**Crystals that contain magnesium: band gap, density of states near the Fermi level, density and volume per atom**

For 13 crystals that contain magnesium, the band gap, density of states near the Fermi level, density and volume per atom were calculated with optB88-vdW using CP2K. The results are collected in the following table.

\begin{tabular}{lrrrrr}
\hline
crystal & structure & band gap (eV) & DOS within 0.2 eV of the Fermi level (states/eV per atom) & density (g/cm³) & volume per atom (Å³) \\
\hline
YMg & CsCl type & 0.0 & 1.284 & 3.41 & 27.577 \\
BaMg2Si2 & I4/mmm & 0.0 & 0.179 & 3.34 & 24.074 \\
MgSc & CsCl type & 0.0 & 1.229 & 2.48 & 23.188 \\
Mg3Au & P6\_3/mmc & 0.0 & 0.268 & 5.45 & 20.552 \\
MgAl & R-3m & 0.0 & 0.388 & 2.14 & 19.899 \\
MgAg & CsCl type & 0.0 & 0.278 & 5.84 & 18.791 \\
MgAg2 & C2/m & 0.0 & 0.259 & 7.12 & 18.656 \\
MgAg2 & C2/c & 0.0 & 0.265 & 7.21 & 18.418 \\
MgAg2 & Cmcm & 0.0 & 0.322 & 7.23 & 18.382 \\
Mg2AgAu & Heusler & 0.0 & 0.259 & 8.03 & 18.277 \\
MgAu & CsCl type & 0.0 & 0.270 & 10.22 & 17.973 \\
MgGaAgPt & F-43m & 0.0 & 0.335 & 9.78 & 16.852 \\
MgPd & CsCl type & 0.0 & 0.424 & 6.65 & 16.310 \\
\hline
\end{tabular}

A higher density generally goes together with a smaller volume per atom in this table. YMg and MgAl run against this tendency. YMg has the higher density of the two (3.41 g/cm³ against 2.14 g/cm³), yet its volume per atom is larger (27.577 Å³ against 19.899 Å³). The mean atomic mass of YMg is 57 u, whereas that of MgAl is 26 u. This difference accounts for YMg being the denser crystal, even though its volume per atom is larger. Likewise, MgAg2 (Cmcm) does not follow the tendency when set beside MgPd. Its density is higher (7.23 g/cm³ against 6.65 g/cm³ for MgPd), and yet its volume per atom (18.382 Å³) is larger than that of MgPd (16.310 Å³). Density follows from the mean atomic mass and the volume per atom. For MgAg2 (Cmcm) the heavier atoms, at 80 u on average against 65 u for MgPd, more than compensate for its larger volume per atom, so MgAg2 (Cmcm) is the denser. The mean density is 7.54 g/cm³ among the 6 crystals that contain silver and 4.81 g/cm³ among those that do not.